### Minimum direct gap and density for crystals of space group Cmcm

For 13 crystals of space group Cmcm, minimum direct gap and density were calculated with LDA, using VASP. The mean atomic mass follows directly from the composition and was not calculated.

| crystal | minimum direct gap (eV) | mean atomic mass (u) | density (g/cm³) |
|---|---|---|---|
| SiO2 | 5.4 | 20.0 | 1.9 |
| VAlO4 | 3.1 | 23.7 | 3.7 |
| MgTi2O5 | 2.8 | 25.0 | 3.8 |
| MgSiO3 | 5.3 | 20.1 | 4.2 |
| VGaO4 | 3.2 | 30.8 | 4.6 |
| VInO4 | 3.1 | 38.3 | 4.8 |
| InAsO4 | 1.8 | 42.3 | 5.5 |
| BaBiClO2 | 3.3 | 82.8 | 6.6 |
| CaHf2O5 | 4.7 | 59.6 | 7.1 |
| Ag2S | 0.8 | 82.6 | 7.5 |
| Ag2Se | 0.2 | 98.2 | 7.9 |
| TaBiO4 | 2.7 | 75.7 | 9.1 |
| AgAuS | 0.2 | 112.3 | 9.9 |

Where the minimum direct gap is larger, the mean atomic mass is usually lower. Compare BaBiClO2 and MgTi2O5: the minimum direct gap is larger for BaBiClO2 (3.3 eV, against 2.8 eV), but the mean atomic mass is higher (82.8 u, against 25.0 u). In the series VAlO4 3.1 eV, VGaO4 3.2 eV, VInO4 3.1 eV, one element moves down its group, but the minimum direct gap neither rises nor falls throughout.